### Table of longitudinal speed of sound, transverse speed of sound and elastic constant C11 for crystals that contain aluminium

The data set covers 7 crystals that contain aluminium. For each of them the table gives the longitudinal speed of sound, transverse speed of sound and elastic constant C11, calculated with PBE+D3 in SIESTA 5.4.2.

| crystal | longitudinal speed of sound (km/s) | transverse speed of sound (km/s) | C11 (GPa) |
|---|---|---|---|
| AlIn2Sb3 (I-4m2) | 3.862 | 2.133 | 81 |
| AlSb (zinc blende) | 4.803 | 2.733 | 82 |
| AlAs (zinc blende) | 5.853 | 3.336 | 105 |
| AlGaSbAs (P3m1) | 4.756 | 2.722 | 110 |
| AlInAs2 (P-4m2) | 4.773 | 2.641 | 113 |
| AlIn2N3 (I-4m2) | 6.181 | 3.253 | 249 |
| AlN (wurtzite) | 10.475 | 6.089 | 371 |

In this table AlN reaches the highest elastic constant C11, 371 GPa, while AlIn2Sb3 has the lowest elastic constant C11, 81 GPa. Crystals with a higher longitudinal speed of sound mostly have a higher elastic constant C11 as well. This does not hold for AlSb and AlGaSbAs: AlSb has the higher longitudinal speed of sound of the two, 4.803 km/s against 4.756 km/s, and still the lower elastic constant C11, 82 GPa against 110 GPa. The tendency likewise fails for AlAs against AlInAs2. The longitudinal speed of sound is higher for AlAs (5.853 km/s) than for AlInAs2 (4.773 km/s), while the elastic constant C11 is lower for AlAs (105 GPa) than for AlInAs2 (113 GPa). For the 3 crystals that contain antimony, the elastic constant C11 averages 91 GPa, against 210 GPa for the remaining ones.